Calculated maximum atomic spin moment, density of states near the Fermi level and defect formation energy for point defects in crystals that contain cobalt

The table lists maximum atomic spin moment, density of states near the Fermi level and defect formation energy for 9 point defects in crystals that contain cobalt, all calculated with PBEsol in Quantum ESPRESSO.

```
crystal   crystal structure                                              defect  max. spin moment of an atom (μB)  DOS within 0.4 eV of the Fermi level (states/eV per atom)  defect formation energy (eV)
Co                      fcc                    H interstitial, cell of 28 atoms                               1.6                                                        1.0                           0.0
FeCoPd                 Imm2                 Fe-on-Co antisite, cell of 27 atoms                               2.8                                                        1.0                           0.0
Co2Pd                  Immm                 Co-on-Pd antisite, cell of 27 atoms                               1.9                                                        1.0                           0.2
Fe2CoNi              P4/mmm                 Ni-on-Co antisite, cell of 32 atoms                               2.7                                                        1.1                           0.3
CoNi3Si8              Pm-3m                 Co-on-Si antisite, cell of 24 atoms                               1.3                                                        0.4                           1.0
Al4CoRu                R-3m  Co-on-Al antisite (10-fold site), cell of 24 atoms                               1.4                                                        0.6                           1.4
CoNi3            Cu3Au type                        Ni vacancy, cell of 31 atoms                               1.8                                                        1.4                           1.8
Co2Sb                P4/nmm                        Sb vacancy, cell of 23 atoms                               1.5                                                        1.4                           2.9
CaCo2As2             I4/mmm                        As vacancy, cell of 24 atoms                               0.5                                                        0.8                           3.1
```

Where the maximum atomic spin moment was larger, the defect formation energy was mostly lower. The Ni-on-Co antisite in Fe2CoNi and the H interstitial in Co did not fit the tendency. The Ni-on-Co antisite in Fe2CoNi had the larger maximum atomic spin moment, 2.7 μB against 1.6 μB, and still the higher defect formation energy, 0.3 eV against 0.0 eV. The maximum atomic spin moment ranged from 0.5 μB for the As vacancy in CaCo2As2 to 2.8 μB for the Fe-on-Co antisite in FeCoPd.

The defects are neutral, and their energies are for atoms exchanged with the pure elements.